**Minimum direct gap, electron affinity and ionisation energy across sheets that contain titanium**

For 8 sheets that contain titanium, minimum direct gap, electron affinity and ionisation energy were calculated with r2SCAN, using VASP 6.6.1. The results are tabulated below. All structures were relaxed with PBEsol before these calculations.

```
crystal,minimum direct gap (eV),electron affinity (eV),ionisation energy (eV)
TiSnS4,1.029,6.31,6.6
Ti2SeS3,0.724,5.85,6.5
Ti2Se3S,0.734,5.68,6.4
Hf2TiS6,0.824,5.59,6.4
ZrHf2TiS8,0.918,5.56,6.5
Hf4TiSe10,0.304,5.32,5.6
TiS3,0.543,5.05,5.6
TiGeO3,2.273,4.04,6.0
```

A higher ionisation energy generally goes with a larger electron affinity, though not in every case. The tendency does not hold for ZrHf2TiS8 and Ti2Se3S. Despite a higher ionisation energy (6.5 eV against 6.4 eV), ZrHf2TiS8 has a smaller electron affinity, 5.56 eV against 5.68 eV. The largest electron affinity in the table belongs to TiSnS4 (6.31 eV), the smallest to TiGeO3 (4.04 eV).